PBEsol calculations in the unnamed plane-wave code give the gap between filled and empty levels and defect formation energy of the 8 oxygen vacancies listed here.

| crystal | crystal structure | defect | gap between filled and empty levels (eV) | defect formation energy (eV) |
|---|---|---|---|---|
| SnSiO4 | P2 | O vacancy (site 4 of 6), cell of 35 atoms | 2.3 | 2.3 |
| CaSO4 | Pmn2_1 | O vacancy (site 1 of 3), cell of 23 atoms | 5.2 | 3.1 |
| BiFeO3 | R3c | O vacancy, cell of 39 atoms | 0.3 | 3.5 |
| Mg2Zn5O7 | R3m | O vacancy (site 3 of 7), cell of 41 atoms | 1.3 | 3.8 |
| ZnWO4 | P2/c | O vacancy (3-fold site), cell of 23 atoms | 1.4 | 4.9 |
| K3Ta2NbO9 | P4/mmm | O vacancy (site 1 of 4), cell of 29 atoms | 0.0 | 6.1 |
| NbAlO4 | Pbcn | O vacancy (next to 1 Al and 2 Nb), cell of 47 atoms | 0.0 | 6.1 |
| Ba3MgTaNbO9 | P3m1 | O vacancy (next to 1 Mg and 1 Ta), cell of 29 atoms | 0.0 | 6.4 |

Defect formation energy and gap between filled and empty levels tend to move in opposite directions, a higher defect formation energy mostly paired with a smaller gap between filled and empty levels. Compare the O vacancy in ZnWO4 with the O vacancy in BiFeO3: defect formation energy 4.9 eV against 3.5 eV, gap between filled and empty levels 1.4 eV against 0.3 eV. The defect formation energy of the O vacancy in ZnWO4 is higher, and still its gap between filled and empty levels is larger. The highest defect formation energy in the table belongs to the O vacancy in Ba3MgTaNbO9, 6.4 eV, the lowest to the O vacancy in SnSiO4, 2.3 eV. Averaged over the 3 crystals that contain niobium, the defect formation energy is 6.2 eV, against 3.5 eV for the others. Defect energies are for neutral defects, with atoms exchanged with the pure elements.